The table lists the maximum shift of a host atom and defect formation energy of 10 hafnium interstitials, all calculated with SevenNet-l3i5 in SevenNet.

\begin{tabular}{lrrrr}
\hline
crystal & crystal structure & defect & max. shift of a host atom (Å) & defect formation energy (eV) \\
\hline
SrHfSb2Te2 & Pmm2 & Hf interstitial, −0.75\% biaxial strain in the (100) plane, cell of 25 atoms & 0.641 & 0.05 \\
HfO2 & P2\_1/c & Hf interstitial, cell of 25 atoms & 0.363 & 16.49 \\
ZrHfO4 & Pc & Hf interstitial, cell of 25 atoms & 0.429 & 4.52 \\
Hf3Ni2Si3 & Cmcm & Hf interstitial, cell of 49 atoms & 2.589 & 3.09 \\
ZrHf2TiO8 & Pm & Hf interstitial, cell of 25 atoms & 1.704 & 1.69 \\
ZrHf3O8 & P-42m & Hf interstitial, cell of 25 atoms & 2.540 & 4.54 \\
Hf3GaC & Cmcm & Hf interstitial, cell of 31 atoms & 0.856 & 4.24 \\
HfSi & Pnma & Hf interstitial, cell of 33 atoms & 2.465 & 6.01 \\
HfTiO4 & Pmc2\_1 & Hf interstitial, cell of 25 atoms & 0.995 & 0.67 \\
BaHfSO2 & P4mm & Hf interstitial, cell of 31 atoms & 0.415 & 3.47 \\
\hline
\end{tabular}

In this set, the defect formation energy does not follow the maximum shift of a host atom in any recognizable way. The Hf interstitial in SrHfSb2Te2 has the lowest defect formation energy of the set and the Hf interstitial in HfO2 the highest, with 0.05 eV and 16.49 eV.

These energies describe neutral defects, for atoms exchanged with the pure elements.